Using VASP with r2SCAN+rVV10, the density and mean nearest-neighbour distance were calculated for 10 crystals that contain tellurium, and the results are gathered in the table. Unlike the other columns, the mean atomic mass comes from the formula alone rather than from the calculations.

\begin{tabular}{lrrr}
\hline
crystal & density (g/cm³) & mean nearest-neighbour distance (Å) & mean atomic mass (u) \\
\hline
SnTe2 (P6\_3mc) & 6.50 & 2.966 & 124.6 \\
BiTeCl (P6\_3mc) & 6.23 & 2.988 & 124.0 \\
Ge3Bi2Te4Se2 (R3m) & 6.86 & 2.872 & 118.6 \\
GeTe2 (CdI2 type) & 6.65 & 2.899 & 109.3 \\
Mo2Te3Se (P3m1) & 7.41 & 2.663 & 108.9 \\
ScBiTe2S (R3m) & 6.26 & 2.865 & 108.2 \\
HfTeO (P3m1) & 9.01 & 2.379 & 107.4 \\
Pd4SnTe5Se5 (P3m1) & 7.51 & 2.676 & 105.1 \\
Te2C (CdI2 type) & 7.00 & 2.474 & 89.1 \\
MgTe (NiAs type) & 4.85 & 2.962 & 76.0 \\
\hline
\end{tabular}

In this set the mean nearest-neighbour distance and the density pull in opposite directions: where the mean nearest-neighbour distance is larger, the density is mostly lower. Still, there are departures from the trend, such as GeTe2 and ScBiTe2S. Here GeTe2 has the larger mean nearest-neighbour distance, at 2.899 Å against 2.865 Å, while its density is higher, at 6.65 g/cm³ against 6.26 g/cm³. Of all entries, HfTeO shows the highest density, 9.01 g/cm³, and MgTe the lowest, 4.85 g/cm³.